# Mean nearest-neighbour distance and band gap for films with (11-20) faces

The table lists 8 films with (11-20) faces. For each, it gives the mean nearest-neighbour distance and band gap. The values were calculated with PBEsol in VASP 6.6.1.

| crystal | crystal structure | film | mean nearest-neighbour distance (Å) | band gap (eV) |
|---|---|---|---|---|
| Pb5Te4Se(11-20) | R-3m | 4.5 Å | 2.959 | 1.1 |
| ScB2(11-20) | P6/mmm | 9.4 Å | 1.974 | 0.0 |
| InAg2Au(11-20) | P3m1 | 9.0 Å | 2.776 | 0.0 |
| CaSi2(11-20) | R-3m | 3.8 Å | 2.474 | 0.0 |
| Sr4Ca6N5(11-20) | – | 9 Å, Sr at the surface | 2.311 | 0.0 |
| LaYO3(11-20) | P3m1 | 3.8 Å | 2.160 | 2.9 |
| SiC2(11-20) | P-3m1 | 7.3 Å | 1.595 | 0.0 |
| InBP2(11-20) | P3m1 | 7.2 Å | 2.086 | 0.5 |

In these crystals, the mean nearest-neighbour distance did not follow the band gap in any clear way. The mean nearest-neighbour distance ranged from 1.595 Å for SiC2(11-20) to 2.959 Å for Pb5Te4Se(11-20).